**Computed density and minimum direct gap across a set of crystals that contain platinum**

All values of density and minimum direct gap in this table come from r2SCAN+D3(BJ) calculations performed with the unnamed plane-wave code on 11 crystals that contain platinum.

```
crystal        structure  density (g/cm³)  minimum direct gap (eV)
PtH12C12N2Cl4        P-1             2.44                    1.136
Pt2Sn3S10           C2/m             5.42                    1.796
TiPtSe2S2             Pm             6.31                    0.822
PtSnSe2S2           P2/m             6.57                    1.395
SrPtTeO6            P312             6.64                    2.846
PtSnSe2S2             Pm             6.68                    1.367
HfPtS4              P2/m             6.75                    1.220
PtSnSe4             P3m1             7.23                    1.280
PtS2           CdI2 type             7.74                    1.041
HfPtSe3S            P3m1             7.77                    1.276
Hf2AlPt2Sb         I-42d            12.25                    1.173
```

Within this set, the minimum direct gap does not follow the density in any obvious way. The smallest minimum direct gap is found for TiPtSe2S2 (0.822 eV), the largest minimum direct gap for SrPtTeO6 (2.846 eV).